**Maximum atomic spin moment and work function for films that contain manganese**

The maximum atomic spin moment and work function of 10 films that contain manganese in this table come from LDA calculations in SIESTA 5.4.2. Structures had been relaxed with PBE before these calculations.

\begin{tabular}{lrrrr}
\hline
crystal & crystal structure & film & max. spin moment of an atom (μB) & work function (eV) \\
\hline
MnS2(001) & Pa-3 & 11.0 Å & 3.07 & 5.127 \\
MnTe(10-10) & NiAs type & 14.6 Å & 4.11 & 4.881 \\
MnAlAu2(110) & Heusler & 6.8 Å & 4.11 & 4.796 \\
MnAlNi(11-20) & P6\_3/mmc & 6.2 Å & 3.39 & 4.746 \\
Mn3P2Te(100) & – & 8 Å, Te at the surface & 2.90 & 4.633 \\
Mn2GaSi(100) & Pmn2\_1 & 5.8 Å & 3.41 & 4.628 \\
Mn3Sn(0001) & P6\_3/mmc & 8.6 Å & 2.93 & 4.509 \\
MnNiO2(110) & P4/mmm & 8.7 Å & 4.30 & 3.972 \\
MnFe2Co3(100) & – & 8 Å, Mn at the surface & 4.02 & 3.854 \\
NaMnP(100) & P4/nmm & 3.8 Å & 2.65 & 2.666 \\
\hline
\end{tabular}

Between the maximum atomic spin moment and the work function of these crystals no clear connection appears. MnS2(001) has the largest work function in the table, 5.127 eV, and NaMnP(100) the smallest, 2.666 eV.